Table of computed distance to the site's neighbours and substitution energy for point defects in crystals that contain sodium

For 10 point defects in crystals that contain sodium, the distance to the site's neighbours and substitution energy given here were obtained from calculations with PBE, performed in the unnamed code.

| crystal | crystal structure | defect | mean distance to neighbours (Å) | substitution energy (eV) |
|---|---|---|---|---|
| Na2CO3 | C2/m | B-doped, cell of 48 atoms | 1.37 | −0.58 |
| NaNbO3 | R3c | N-doped, cell of 30 atoms | 1.96 | 5.17 |
| Ba2NaCu2AgO4 | P-1 | Pd-doped, cell of 30 atoms | 1.98 | 0.98 |
| NaTi2BiO6 | C2/m | N-doped, cell of 30 atoms | 2.00 | 5.04 |
| NaMnO2 | P2/c | Mg-doped, cell of 32 atoms | 2.19 | −0.20 |
| Na2O | antifluorite | Li-doped, cell of 48 atoms | 2.29 | −0.46 |
| NaLiSn4As4 | P2/m | Ga-doped, cell of 30 atoms | 2.46 | 0.09 |
| NaSrIn3P4 | P-43m | Mg-doped, cell of 36 atoms | 2.50 | −0.91 |
| NaLuS2 | R-3m | Cd-doped, cell of 28 atoms | 2.90 | 2.73 |
| NaLaSeO | R3m | Cl-doped, cell of 52 atoms | 2.95 | 0.17 |

The substitution energy does not follow the distance to the site's neighbours in any recognizable way across the crystals listed.

Only neutral defects are considered, and the energies assume that atoms are exchanged with the pure elements.